**Calculated band gaps for crystals that contain zirconium**

For 17 crystals that contain zirconium, band gaps were computed with LAK, using VASP, and are collected below. Structures were relaxed beforehand with r2SCAN+D3(BJ). Mean atomic mass comes from the chemical formula, not from the calculations.

```
crystal            mean atomic mass (u)  band gap (eV)
ZrBrN (Pmmn)                       61.7          2.399
ZrS3 (P2_1/m)                      46.9          1.691
ZrHfSnS6 (P3m1)                    64.5          1.466
Zr3HfS8 (C2/m)                     59.1          1.370
ZrS2 (CdI2 type)                   51.8          1.348
ZrSeS (C2/m)                       67.4          0.886
ZrSnSe4 (P-3m1)                    87.6          0.855
ZrSe2 (P2_1/c)                     83.1          0.779
ZrSe2 (CdI2 type)                  83.1          0.724
ZrPtSn2Se8 (P2/m)                  96.3          0.700
ZrTiSe4 (P2/m)                     75.8          0.193
ZrTe2S (P2_1/m)                    94.6          0.000
ZrTe3 (P2_1/m)                    118.5          0.000
ZrTeS2 (Pm)                        70.7          0.000
ZrHfSnTe6 (P3m1)                  128.2          0.000
ZrTaSnSe6 (P3m1)                   96.1          0.000
Zr2HfSnTe8 (Cm)                   125.0          0.000
```

Crystals with a higher mean atomic mass tend to have a smaller band gap, though not in every case. An exception is ZrPtSn2Se8 against ZrTeS2. Its mean atomic mass is higher (96.3 u against 70.7 u), yet its band gap is larger (0.700 eV against 0.000 eV). One more exception: ZrSnSe4 has a higher mean atomic mass than ZrTiSe4 (87.6 u against 75.8 u), and yet its band gap of 0.855 eV is larger than ZrTiSe4's 0.193 eV. Averaged over the 5 crystals that contain tellurium, the band gap is 0.000 eV. The remaining crystals average 1.034 eV.